The table below collects the band gap, lattice parameter a and density of 10 crystals of space group Fm-3m that contain fluorine, all of which were calculated at the AM05 level with SIESTA.

| crystal | band gap (eV) | a (Å) | density (g/cm³) |
|---|---|---|---|
| NaNF6 | 1.563 | 7.71 | 2.2 |
| NaPF6 | 7.170 | 7.85 | 2.3 |
| NaAsF6 | 4.668 | 8.14 | 2.6 |
| NaSbF6 | 4.441 | 8.42 | 2.9 |
| Rb2MnF6 | 2.405 | 8.61 | 3.5 |
| Cs2CrF6 | 0.000 | 8.95 | 4.0 |
| RbKCd2F6 | 3.173 | 8.88 | 4.4 |
| Cs2PdF6 | 2.217 | 8.92 | 4.6 |
| Cs2PtF6 | 2.740 | 9.05 | 5.2 |
| KCr2TlF6 | 0.000 | 8.33 | 5.3 |

At one end of the range of lattice parameters a stands Cs2PtF6 with 9.05 Å, at the other NaNF6 with 7.71 Å. The data suggest that the density is generally higher in crystals whose lattice parameter a is larger. One pair that goes against it is Cs2CrF6 and KCr2TlF6. Although Cs2CrF6 has the larger lattice parameter a, 8.95 Å compared with 8.33 Å, its density of 4.0 g/cm³ is lower than the 5.3 g/cm³ of KCr2TlF6. Descending a group in the series NaNF6 7.71 Å, NaPF6 7.85 Å, NaAsF6 8.14 Å, NaSbF6 8.42 Å, with all other elements fixed, one finds the lattice parameter a increasing steadily.